**Data set: crystals with the Heusler structure and their volume per atom and net spin moment per atom**

Each row of the table is one of 11 crystals with the Heusler structure. The columns give volume per atom and net spin moment per atom, calculated with PBEsol and the program GPAW.

\begin{tabular}{lrr}
\hline
crystal & volume per atom (Å³) & net moment per atom (μB) \\
\hline
TiAl2Ru & 14.348 & 0.10 \\
VFe2Sn & 12.916 & 0.22 \\
Mn2AlW & 12.483 & 0.24 \\
GaNi2Ru & 12.080 & 0.26 \\
AlNi2Ru & 12.037 & 0.27 \\
CoW2Mo & 14.350 & 0.37 \\
TaMn2Al & 13.085 & 0.50 \\
NbMn2Al & 13.082 & 0.50 \\
MnInNi2 & 13.203 & 1.02 \\
FeCoPd2 & 13.225 & 1.40 \\
MnCo2Sb & 13.064 & 1.48 \\
\hline
\end{tabular}

The volume per atom ranges from 12.037 Å³ for AlNi2Ru to 14.350 Å³ for CoW2Mo. So CoW2Mo has the largest value, and AlNi2Ru has the smallest. Plotting the net spin moment per atom against the volume per atom would give a scattered picture. In this table the two show no clear connection. We now average the volume per atom over two groups. For the 3 crystals that contain nickel, the mean is 12.440 Å³. For all others it is 13.319 Å³.